We calculated the minimum direct gaps of 11 crystals that contain oxygen with PBEsol+D3(BJ). The runs were done in GPAW 26.7.0. The table shows the results. The crystal structures were relaxed beforehand with a different method, LDA. Note on the mean atomic mass: it is taken from the formula. It was not calculated.

| crystal | mean atomic mass (u) | minimum direct gap (eV) |
|---|---|---|
| BaSrCuBrO2 (R3m) | 66.7 | 2.4 |
| KLaO2 (R-3m) | 52.5 | 3.7 |
| GaInCu2O4 (P2/m) | 47.0 | 0.8 |
| CaCdSi2O6 (C2/c) | 30.5 | 3.9 |
| MgZnO2 (R-3m) | 30.4 | 3.2 |
| Mg2ZnO3 (P2_1/m) | 27.0 | 3.3 |
| CaZnSi2O6 (C2/c) | 25.8 | 4.4 |
| AlAgH2CO5 (Imma) | 22.9 | 2.7 |
| CaMgSi2O6 (C2/c) | 21.7 | 5.3 |
| SiO2 (Cc) | 20.0 | 6.4 |
| NaAlH2CO5 (Imma) | 14.4 | 5.3 |

The minimum direct gap and the mean atomic mass tend to move in opposite directions. A larger minimum direct gap mostly goes with a lower mean atomic mass. Compare CaCdSi2O6 and AlAgH2CO5. CaCdSi2O6 has a larger minimum direct gap, 3.9 eV against 2.7 eV. Yet its mean atomic mass is higher, 30.5 u against 22.9 u. Among the crystals, 4 contain silicon. On average, their minimum direct gap is 5.0 eV. The remaining crystals average 3.1 eV. The minimum direct gap is largest for SiO2 (6.4 eV) and smallest for GaInCu2O4 (0.8 eV).

Calculations like these cannot tell whether every crystal here can be made. Some are known only on paper.